Using SevenNet-0 in SevenNet, distance to the site's neighbours and change in volume per atom were calculated for 16 point defects in crystals that contain germanium, and the table gives the results.

```
crystal   crystal structure                                                                defect  mean distance to neighbours (Å)  change in volume (%)
TiGe2                  Fddd                                                              12.5% Ta                           2.8033                  0.33
MnAlGe               P4/nmm                                            Sn-doped, cell of 24 atoms                           2.7534                  1.67
Si9Ge5                  R3m                                            Bi-doped, cell of 42 atoms                           2.7140                  1.81
MoSiGe                 I4mm                                            Ta-doped, cell of 27 atoms                           2.7065                  0.99
WSiGe                  I4mm                                            Al-doped, cell of 27 atoms                           2.6935                  0.48
Ti2Si3Ge                 C2                                            Cu-doped, cell of 36 atoms                           2.6410                 -0.36
Ni8Si3Ge                 Pm                                            Zn-doped, cell of 24 atoms                           2.6147                  1.68
PtGe2                  Pnnm                                            As-doped, cell of 24 atoms                           2.5547                  0.10
Ge                  diamond                                                              6.25% As                           2.5341                  0.74
SiGe                    R3m  Al-doped, +0.5% biaxial strain in the (0001) plane, cell of 32 atoms                           2.4570                  0.44
CeNi2Ge2             I4/mmm                                                                10% Ga                           2.4237                  0.09
GeC             zinc blende                                            As-doped, cell of 32 atoms                           2.3418                  4.30
Si6GeC                  R3m                                            Ga-doped, cell of 32 atoms                           2.3065                  0.26
Ti3GeC2            P6_3/mmc                                                              5.56% Zr                           2.2395                  1.25
Zr3GeO8               I-42m                                             V-doped, cell of 24 atoms                           2.1606                 -2.95
SiGe5N8                 I-4                                                                10% Ga                           1.9082                  0.97
```

Comparing the distance to the site's neighbours with the change in volume per atom row by row gives no clear pattern. The change in volume per atom is largest for As-doped GeC (4.30 %) and smallest for V-doped Zr3GeO8 (-2.95 %). On average, the change in volume per atom is 1.94 % for the 3 crystals that contain carbon and 0.46 % for the others. A clear contrast appears between As-doped GeC and Ga-doped Si6GeC: nearly equal in distance to the site's neighbours (2.3418 Å, 2.3065 Å), they differ in change in volume per atom (4.30 %, 0.26 %).